Sheets that contain oxygen compared by layer spacing and energy above the bulk

For 10 sheets that contain oxygen, the table gives layer spacing and energy above the bulk. The values come from SevenNet-l3i5+D3(BJ) calculations that I run in SevenNet.

```
crystal	form	layer spacing (Å)	energy above the bulk (J/m²)
CuH2SO5	2 layers	4.98	0.9
PtO2	4 layers	4.13	0.7
VOF	2 layers	5.75	0.6
MgZnH4O4	3 layers	4.58	0.6
LiHO	2 layers	4.06	0.5
ZnSn5O6	2 layers	4.78	0.4
Tl2O	4 layers	6.31	0.4
HfO2	3 layers	4.59	0.4
SnO2	3 layers	4.47	0.3
YIO	2 layers	9.13	0.3
```

The energy above the bulk tells you little about the layer spacing here. The two show no clear link in this table. The layer spacing ranges from 4.06 Å for LiHO up to 9.13 Å for YIO.